All values of volume per atom and longitudinal speed of sound in the table refer to 11 crystals of space group R-3m and were computed with MACE at the MACE-MPA-0 level.

```json
[
  {"crystal": "Ge3Sn3As8", "volume per atom (Å³)": 25.375, "longitudinal speed of sound (km/s)": 3.50},
  {"crystal": "In2AsP", "volume per atom (Å³)": 22.220, "longitudinal speed of sound (km/s)": 4.21},
  {"crystal": "Cd4SnS5", "volume per atom (Å³)": 21.634, "longitudinal speed of sound (km/s)": 4.30},
  {"crystal": "NiRuGe4", "volume per atom (Å³)": 16.571, "longitudinal speed of sound (km/s)": 4.57},
  {"crystal": "Ta8C5", "volume per atom (Å³)": 12.995, "longitudinal speed of sound (km/s)": 5.29},
  {"crystal": "BaGeO3", "volume per atom (Å³)": 13.675, "longitudinal speed of sound (km/s)": 5.42},
  {"crystal": "Ta2Al3Pt", "volume per atom (Å³)": 15.465, "longitudinal speed of sound (km/s)": 5.48},
  {"crystal": "Nb3Al", "volume per atom (Å³)": 17.612, "longitudinal speed of sound (km/s)": 5.89},
  {"crystal": "Ta2WB6", "volume per atom (Å³)": 9.121, "longitudinal speed of sound (km/s)": 6.37},
  {"crystal": "Zn2Al3GaO8", "volume per atom (Å³)": 10.034, "longitudinal speed of sound (km/s)": 7.94},
  {"crystal": "Ti5SnN8", "volume per atom (Å³)": 11.302, "longitudinal speed of sound (km/s)": 7.97}
]
```

The highest longitudinal speed of sound in the table is found for Ti5SnN8, at 7.97 km/s, and the lowest for Ge3Sn3As8, at 3.50 km/s. The longitudinal speed of sound tends to decrease as the volume per atom increases, so that crystals whose volume per atom is larger mostly show a lower longitudinal speed of sound.

For Nb3Al and Ta8C5 the tendency does not hold. With 17.612 Å³, the volume per atom of Nb3Al is larger than the 12.995 Å³ of Ta8C5, yet its longitudinal speed of sound, 5.89 km/s, is higher than 5.29 km/s. The 3 crystals that contain germanium have a mean longitudinal speed of sound of 4.50 km/s, while the remaining ones average 5.93 km/s.